### Calculated formation energy and volume per atom for crystals that contain sulfur

For 9 crystals that contain sulfur we now have formation energy and volume per atom, calculated at the rev-vdW-DF2 level in VASP. They are all in the table.

\begin{tabular}{lrr}
\hline
crystal & formation energy (eV/atom) & volume per atom (Å³) \\
\hline
Bi5SbTe8S (Cm) & -0.222 & 33.7 \\
GeSb2S4 (I-4m2) & -0.281 & 23.1 \\
InGe2SbS5 (R3m) & -0.413 & 22.5 \\
In8Se5S3 (Cm) & -0.520 & 28.9 \\
Mo4Te3Se3SO (Pm) & -0.567 & 21.3 \\
NbReWMoS8 (Pmm2) & -0.926 & 17.8 \\
Ta2NbReS8 (P3m1) & -1.011 & 18.9 \\
NbS2 (R3m) & -1.215 & 19.2 \\
Zr2HfTiS8 (P3m1) & -1.636 & 21.4 \\
\hline
\end{tabular}

On the whole, crystals with a larger volume per atom also have a higher formation energy, though not every pair follows this. Zr2HfTiS8 and NbReWMoS8 don't fit this. The volume per atom of Zr2HfTiS8 is larger (21.4 Å³ vs. 17.8 Å³), but its formation energy of −1.636 eV/atom is lower than the −0.926 eV/atom of NbReWMoS8.